## Table of band gap and electron affinity for films that contain yttrium

In the following table, 11 films that contain yttrium are compared by their band gap and electron affinity, as calculated with HSE06@PBE in GPAW 26.7.0. The geometries come from an earlier relaxation with PBE.

```
crystal        crystal structure                    film  band gap (eV)  electron affinity (eV)
LaYO3(11-20)                P3m1                   7.6 Å           4.27                   1.101
Ba2YTaO6(110)              Fm-3m                   6.0 Å           3.58                   2.548
Y2O3(0001)                  R-3c                  10.1 Å           3.78                   0.991
YInB2N4(010)                  Cm                   5.8 Å           1.89                   3.266
YN(001)                rock salt                  14.7 Å           1.32                   2.637
NaYO2(11-20)                R-3m                   3.4 Å           4.05                   1.520
YInN2(100)                P4/nmm                   6.9 Å           1.11                   3.464
YZnAsO(100)               P4/nmm                   5.9 Å           0.98                   2.955
Y2Si2SO6(110)                  –  11 Å, S at the surface           5.42                   2.069
Y2HfO5(001)                 Cmcm                  10.9 Å           4.53                   1.092
Y2Se2S(11-20)              P-6m2                   4.4 Å           2.04                   3.461
```

The largest electron affinity belongs to YInN2(100) (3.464 eV), the smallest to Y2O3(0001) (0.991 eV). A larger electron affinity tends to go with a smaller band gap, although the relation is not strict. Compared with Y2O3(0001), Y2Si2SO6(110) has a larger electron affinity (2.069 eV versus 0.991 eV) but a larger band gap (5.42 eV versus 3.78 eV), contrary to the general pattern. For the 7 crystals that contain oxygen, the mean electron affinity comes to 1.754 eV, whereas the other crystals average 3.207 eV.